Below are density of states near the Fermi level and work function of 12 films with (100) faces, calculated with optB86b-vdW using VASP 6.6.1. Relaxation was done separately, with PBEsol.

| crystal | crystal structure | film | DOS within 0.2 eV of the Fermi level (states/eV per atom) | work function (eV) |
|---|---|---|---|---|
| CdAg3(100) | Pnnm | 10.0 Å | 0.4 | 4.6 |
| BaMgCdGe2(100) | – | 9 Å, Cd at the surface | 0.4 | 3.5 |
| WMoSi2Ge2(100) | C2/m | 16.0 Å | 0.4 | 4.6 |
| GaInNi2Pd2Sb2(100) | – | 7 Å, Ga at the surface | 0.4 | 4.7 |
| InNi2Pd2SnSb2(100) | – | 7 Å, Sn at the surface | 0.5 | 4.6 |
| HfTiSi2(100) | – | 7 Å, Hf at the surface | 0.5 | 3.8 |
| TiMoSi2Ge2(100) | C2 | 8.4 Å | 0.6 | 4.5 |
| TiSi(100) | Pnma | 9.7 Å | 0.6 | 3.2 |
| LaCoSi(100) | P4/nmm | 8.0 Å | 0.6 | 3.2 |
| MgMnGe(100) | P4/nmm | 9.6 Å | 0.7 | 4.4 |
| MnAlGe(100) | P4/nmm | 5.8 Å | 0.8 | 4.7 |
| IrO2(100) | rutile | 4.5 Å | 0.9 | 6.2 |

For the 5 entries that contain silicon, the work function averages 3.9 eV. The remaining ones average 4.7 eV. Sorting by the density of states near the Fermi level does not sort the work function in any clear way.